The table lists the minimum direct gaps of 9 crystals that contain tellurium, which we calculate with HSE06 in VASP. We first relax all structures with PBEsol and then run the calculations on them. The column for the mean atomic mass follows from each formula and needs no calculation.

```
crystal              mean atomic mass (u)  minimum direct gap (eV)
Zn2Cd3TeS4 (I-4m2)                     72                     1.61
Ge3Te2S (Cm)                           84                     0.72
Sn3TeSe4S (Cm)                         92                     1.29
MgCd4Te3Se2 (I-4m2)                   101                     1.65
MgGaInTe4 (I-4)                       103                     2.00
MgPbTeSe (P3m1)                       110                     2.00
CuTe2I (P2_1/c)                       111                     1.64
YAgTe2 (P-42_1m)                      113                     1.62
MgPb4TeSe4 (R3m)                      130                     0.73
```

For these crystals, knowing the mean atomic mass tells us little about the minimum direct gap.